Each row of the table is one of 12 films that contain sulfur. The columns give the surface energy and work function. These are results of PBEsol calculations in Quantum ESPRESSO.

```
crystal          crystal structure    film  surface energy (J/m²)  work function (eV)
CdSnS2(110)                 P4/mmm  11.1 Å                   0.27               4.175
MnCoS2(10-10)                P-3m1   5.7 Å                   0.56               5.176
Pb5Se2S3(11-20)               R-3m   6.3 Å                   0.61               4.266
PbS(110)                 rock salt   6.3 Å                   0.66               4.314
Pb3SeS2(001)                  Immm   6.3 Å                   0.67               4.250
PdSeS(001)                  P2_1/c  11.1 Å                   0.70               5.090
ScCu2PS2(100)               I4/mmm   5.5 Å                   0.71               5.780
BaNiS2(100)                 P4/nmm   8.7 Å                   0.72               3.984
Co2GeSeS2(001)                P2_1   5.5 Å                   0.88               4.879
PdSnS(010)                  Pca2_1  12.2 Å                   1.07               4.148
LiNbS2(10-10)             P6_3/mmc  11.5 Å                   1.60               4.632
Hf2S(10-10)               P6_3/mmc   5.8 Å                   2.21               4.036
```

The largest work function in the table belongs to ScCu2PS2(100), at 5.780 eV. The smallest belongs to BaNiS2(100), at 3.984 eV. The surface energy does not tell us much about the work function here. A similar surface energy does not mean a similar work function. ScCu2PS2(100) and BaNiS2(100) show this. Their surface energies are 0.71 J/m² and 0.72 J/m², their work functions 5.780 eV and 3.984 eV.